# Films that contain hafnium: band gap and mean nearest-neighbour distance

PBE calculations in SIESTA 5.4.2 supplied the band gap and mean nearest-neighbour distance of the 14 films that contain hafnium in the following table.

| crystal | crystal structure | film | band gap (eV) | mean nearest-neighbour distance (Å) |
|---|---|---|---|---|
| HfTiO4(100) | Pmn2_1 | 7.8 Å | 3.823 | 1.860 |
| HfO2(001) | I4_1/amd | 7.9 Å | 3.610 | 2.074 |
| Sr2HfO4(010) | Pbam | 15.5 Å | 3.171 | 2.204 |
| Hf2Ti2SO7(100) | – | 8 Å, S at the surface | 2.827 | 1.951 |
| HfSnO4(100) | C2/m | 10.5 Å | 1.264 | 2.072 |
| HfC(10-10) | P6_3mc | 9.8 Å | 0.191 | 2.151 |
| ZrHf(10-10) | R-3m | 3.6 Å | 0.000 | 2.939 |
| HfTiSi2(010) | – | 8 Å, Hf at the surface | 0.000 | 2.629 |
| Hf2FeCoSi2(110) | – | 8 Å, Fe at the surface | 0.000 | 2.404 |
| Hf2Cu(001) | I4/mmm | 5.6 Å | 0.000 | 2.747 |
| HfCo2Si2(100) | I4/mmm | 5.5 Å | 0.000 | 2.339 |
| HfTiN(100) | Cmmm | 3.5 Å | 0.000 | 2.118 |
| HfCoSi(110) | – | 8 Å, Co at the surface | 0.000 | 2.385 |
| Hf2Fe3Co5(110) | – | 10 Å, Hf at the surface | 0.000 | 2.436 |

- The band gap and the mean nearest-neighbour distance broadly run against each other: crystals whose band gap is larger mostly have a smaller mean nearest-neighbour distance.
- The tendency fails for HfO2(001) relative to Hf2Ti2SO7(100): the band gap is larger for HfO2(001) (3.610 eV, as against 2.827 eV), whereas the mean nearest-neighbour distance is larger (2.074 Å, as against 1.951 Å).
- Another exception is found for Sr2HfO4(010) and HfSnO4(100). The band gap of Sr2HfO4(010) (3.171 eV) is larger than that of HfSnO4(100) (1.264 eV), whereas the mean nearest-neighbour distance of Sr2HfO4(010), at 2.204 Å, is larger than the 2.072 Å obtained for HfSnO4(100).